**Crystals of space group Imm2 that contain arsenic: band gaps**

The band gaps given here for 11 crystals of space group Imm2 that contain arsenic were calculated, with PBE as the method and GPAW 26.7.0 as the code. The crystal structures were relaxed beforehand with PBEsol, a different method from the one used for these values. Keep in mind that the mean atomic mass comes from the formula alone, not from the calculations. Measured band gaps are usually larger than those calculated with PBE.

```
crystal      band gap (eV)  mean atomic mass (u)
Al4GaAs5              1.45                  55.2
Al3Ga2As5             1.34                  59.5
Al2InAsP2             1.25                  50.9
Al6GaInAs8            1.08                  59.1
In5As2P3              0.20                  81.7
Ga3SbAs2              0.17                  80.1
BiAs3Te4Se2           0.00                 110.2
In3Sb2As              0.00                 110.5
GaIn2Sb2As            0.00                 103.0
In3AsPN               0.00                  77.4
Ga2InSb2As            0.00                  95.5
```

The mean band gap is 1.28 eV among the 4 crystals that contain aluminium and 0.05 eV among all others. In most cases, the crystal with the higher mean atomic mass has the smaller band gap. An example that does not fit is In5As2P3, whose mean atomic mass (81.7 u) is higher than that of In3AsPN (77.4 u), although its band gap (0.20 eV) is larger than that of In3AsPN (0.00 eV).